# Table of films that contain magnesium with their band gap, ionisation energy and electron affinity

The table below lists the band gap, ionisation energy and electron affinity of 7 films that contain magnesium, all calculated with r2SCAN+D4 in VASP. For the geometries, I used structures that had already been relaxed with PBEsol, a different method.

\begin{tabular}{lrrrrr}
\hline
crystal & crystal structure & film & band gap (eV) & ionisation energy (eV) & electron affinity (eV) \\
\hline
Mg2ZnO3(10-10) & P-3m1 & 10.4 Å & 0.353 & 4.025 & 3.67 \\
CaLi4MgSi2(11-20) & R3m & 9.0 Å & 0.369 & 3.463 & 3.09 \\
MgHg2SeS2(11-20) & P3m1 & 8.4 Å & 1.579 & 5.975 & 4.40 \\
Sr2MgH6(10-10) & P-3m1 & 18.7 Å & 2.246 & 3.024 & 0.78 \\
MgZnTe2(11-20) & R3m & 8.8 Å & 2.670 & 5.798 & 3.13 \\
MgZn2S3(100) & I-4m2 & 3.8 Å & 3.477 & 6.520 & 3.04 \\
Mg3H2Cl4(100) & I4/mmm & 14.6 Å & 4.519 & 7.758 & 3.24 \\
\hline
\end{tabular}

The band gap ranges from 0.353 eV for Mg2ZnO3(10-10) up to 4.519 eV for Mg3H2Cl4(100). Broadly, the crystals with a higher ionisation energy are the ones with a larger band gap, though there are exceptions. Mg2ZnO3(10-10) doesn't fit that tendency. Its ionisation energy is higher than that of Sr2MgH6(10-10) (4.025 eV against 3.024 eV), yet its band gap is smaller (0.353 eV against 2.246 eV).